**Calculated band gap and lattice parameter a of crystals of space group P3m1 that contain phosphorus**

For 7 crystals of space group P3m1 that contain phosphorus, band gap and lattice parameter a were calculated with GPAW at the RPBE+D3 level, and the results are collected below. Band gaps calculated with RPBE+D3 are usually smaller than measured ones.

| crystal | band gap (eV) | a (Å) |
|---|---|---|
| SnPbP2 | 0.7 | 4.066 |
| Mg2PI | 2.1 | 4.024 |
| Mg2PBr | 1.9 | 3.949 |
| Mg2PCl | 1.9 | 3.916 |
| GePbP2 | 0.3 | 3.860 |
| SiPbP2 | 0.4 | 3.766 |
| Al2PN | 0.0 | 3.479 |

Where the lattice parameter a is larger, the band gap is usually larger too. Against this trend, SnPbP2 has a larger lattice parameter a than Mg2PBr (4.066 Å and 3.949 Å), but its band gap of 0.7 eV is smaller than the 1.9 eV of Mg2PBr. In the series SiPbP2 0.4 eV, GePbP2 0.3 eV, SnPbP2 0.7 eV, where one element moves down its group, the band gap neither rises nor falls all the way. At 2.1 eV, the band gap of Mg2PI is the largest in the set, while Al2PN comes lowest with 0.0 eV. Taking the 3 crystals that contain magnesium separately, their mean band gap is 2.0 eV, and that of the others 0.3 eV.